### Point defects in crystals that contain niobium: maximum shift of a host atom, defect formation energy and outward shift of the neighbours

The table lists the maximum shift of a host atom, defect formation energy and outward shift of the neighbours of 11 point defects in crystals that contain niobium, calculated with r2SCAN in VASP.

\begin{tabular}{lrrrrr}
\hline
crystal & crystal structure & defect & max. shift of a host atom (Å) & defect formation energy (eV) & mean outward shift of neighbours (Å) \\
\hline
TiNbO4 & Pmma & Ti vacancy, cell of 23 atoms & 0.48 & 3.5 & 0.20 \\
NbSi3C4 & R3m & Nb-on-Si antisite (site 1 of 3), cell of 32 atoms & 0.19 & 1.6 & 0.13 \\
TiTa3Nb2C3 & Cm & Ta vacancy (site 3 of 3), cell of 26 atoms & 0.11 & 5.1 & 0.09 \\
Ta3NbC4 & P-6m2 & Ta vacancy (site 2 of 2), cell of 31 atoms & 0.11 & 4.0 & 0.06 \\
Nb2AsC & P6\_3/mmc & As vacancy, cell of 31 atoms & 0.04 & 2.5 & 0.03 \\
NbC & rock salt & Nb vacancy, cell of 31 atoms & 0.07 & 4.7 & 0.03 \\
TaNb3N4 & P-6m2 & Ta-on-Nb antisite (site 2 of 2), cell of 32 atoms & 0.01 & 0.2 & -0.01 \\
Nb2W3 & I4/mmm & W-on-Nb antisite, cell of 25 atoms & 0.02 & -0.2 & -0.02 \\
Ti2TaNbC4 & R3m & Ti-on-Nb antisite, cell of 32 atoms & 0.02 & -0.9 & -0.02 \\
TaNbP2 & Cm & Ta vacancy (site 3 of 3), cell of 35 atoms & 0.08 & 4.5 & -0.02 \\
Ti2TaNbAl12 & Pmmm & Al vacancy (site 6 of 6), cell of 31 atoms & 0.08 & 3.0 & -0.04 \\
\hline
\end{tabular}

- In this set, the maximum shift of a host atom is largest for the Ti vacancy in TiNbO4 (0.48 Å) and smallest for the Ta-on-Nb antisite in TaNb3N4 (0.01 Å).
- Looking across the table, outward shift of the neighbours and maximum shift of a host atom mostly move together, a larger outward shift of the neighbours usually meaning a larger maximum shift of a host atom.
- Despite an outward shift of the neighbours of -0.01 Å, larger than the -0.04 Å of the Al vacancy in Ti2TaNbAl12, the Ta-on-Nb antisite in TaNb3N4 has a maximum shift of a host atom of 0.01 Å, which is smaller than the 0.08 Å of the Al vacancy in Ti2TaNbAl12.
- A further case is the As vacancy in Nb2AsC against the Ta vacancy in TaNbP2. With 0.03 Å, the As vacancy in Nb2AsC has the larger outward shift of the neighbours (against -0.02 Å), but its maximum shift of a host atom is smaller, at 0.04 Å compared with 0.08 Å.

The defects are neutral, and their energies are for atoms exchanged with the pure elements.